Crystals that contain sulfur and their volume per atom, density and band gap

We look at the volume per atom, density and band gap of 18 crystals that contain sulfur. The numbers are calculated, not measured. The method is r2SCAN+rVV10, and the program is the unnamed code. The mean atomic mass is not a calculated result. It follows directly from the formula.

```
crystal,structure,volume per atom (Å³),density (g/cm³),mean atomic mass (u),band gap (eV)
Pb2SO,Pmc2_1,24.0,8.002,115.6,1.2
Pb4Te2SeS,Pm,31.9,7.783,149.4,0.6
CdPbS2,C2/m,23.1,6.901,95.9,0.9
Sn3Pb3Te2SeS3,Cm,28.3,6.885,117.3,0.3
V2W2Te3S5,Cm,20.5,6.850,84.4,0.0
WSnSe2S2,P-6m2,21.3,6.830,87.4,0.0
Cd2SeS,R-3m,21.3,6.551,84.0,0.2
Hf2SeS3,P-3m1,23.2,6.360,88.7,1.0
Sb4Te2Se3S,Pm,28.8,5.837,101.1,0.5
CdS,Cmcm,21.6,5.556,72.2,0.8
Sn3SeS2,I4/mmm,25.0,5.521,83.2,0.0
LaScTa2S8,Cm,23.6,4.703,66.9,0.8
NbMoS4,Cm,18.7,4.702,52.8,0.0
Sc2GeTe2S2,Imm2,24.8,4.617,68.8,0.0
NbS2,Cmcm,19.8,4.392,52.3,0.0
AlGaAg2S4,Aem2,21.3,4.297,55.1,1.0
ZnBe3Se3S,R3m,17.6,4.256,45.2,3.0
MnPS3,C2/m,20.6,2.940,36.4,0.7
```

The density is highest for Pb2SO (8.002 g/cm³). It is lowest for MnPS3 (2.940 g/cm³). Crystals with a higher density mostly have a higher mean atomic mass as well. This is a tendency, not a strict rule. An exception appears with V2W2Te3S5 and Sb4Te2Se3S. Of the two, V2W2Te3S5 has the higher density: 6.850 g/cm³ versus 5.837 g/cm³. Its mean atomic mass, however, is lower: 84.4 u versus 101.1 u. Why is Sb4Te2Se3S less dense than V2W2Te3S5? Not because its atoms are lighter, since they are not. The cause is space: 28.8 Å³ per atom in Sb4Te2Se3S, 20.5 Å³ in V2W2Te3S5. Density divides mean atomic mass by volume per atom. The larger volume wins. The mean density is 7.393 g/cm³ for the 4 crystals that contain lead. It is 5.244 g/cm³ for the others.